This section turns to 12 crystals that contain strontium, whose formation energy, mean nearest-neighbour distance and density were computed with PBEsol as implemented in GPAW 26.7.0 and are listed in the table that follows. The mean atomic mass requires no calculation, since it is fixed by the chemical formula alone.

| crystal | structure | formation energy (eV/atom) | mean nearest-neighbour distance (Å) | mean atomic mass (u) | density (g/cm³) |
|---|---|---|---|---|---|
| SrPd5 | P6/mmm | −0.336 | 2.745 | 103.3 | 9.464 |
| SrInPb | Pnma | −0.461 | 3.170 | 136.5 | 7.342 |
| Sr4CdHgGe2 | R-3m | −0.523 | 3.337 | 101.1 | 5.815 |
| Sr4Ca4GeSn3 | Pm | −0.687 | 3.203 | 78.3 | 3.962 |
| BaSrAl2Pt2 | Pmm2 | −0.690 | 2.785 | 111.5 | 7.252 |
| Sr4BiSb | Cmmm | −0.837 | 3.364 | 113.5 | 5.086 |
| Sr2CuWO6 | I4/m | −2.303 | 2.061 | 51.9 | 6.997 |
| Sr2HfPbO6 | P4/mmm | −2.532 | 2.237 | 65.7 | 7.562 |
| Sr2NbSbO6 | Amm2 | −2.553 | 2.058 | 48.6 | 5.475 |
| SrTiAl2O6 | P4/mmm | −2.672 | 1.966 | 28.5 | 4.799 |
| BaSrTiSnO6 | F-43m | −2.753 | 2.147 | 48.8 | 6.248 |
| Sr3PbF8 | Pm-3m | −3.537 | 2.504 | 51.8 | 5.306 |

There is a general tendency for the mean atomic mass to increase along with the formation energy: a higher formation energy usually goes together with a higher mean atomic mass. The comparison between Sr4CdHgGe2 and Sr4BiSb does not fit this picture. The formation energy of Sr4CdHgGe2 is −0.523 eV/atom, higher than the −0.837 eV/atom of Sr4BiSb, but the mean atomic mass of Sr4CdHgGe2 is lower, at 101.1 u compared with 113.5 u. Averaging the formation energy separately gives −2.563 eV/atom for the 5 crystals that contain oxygen and −1.010 eV/atom for the rest of the table.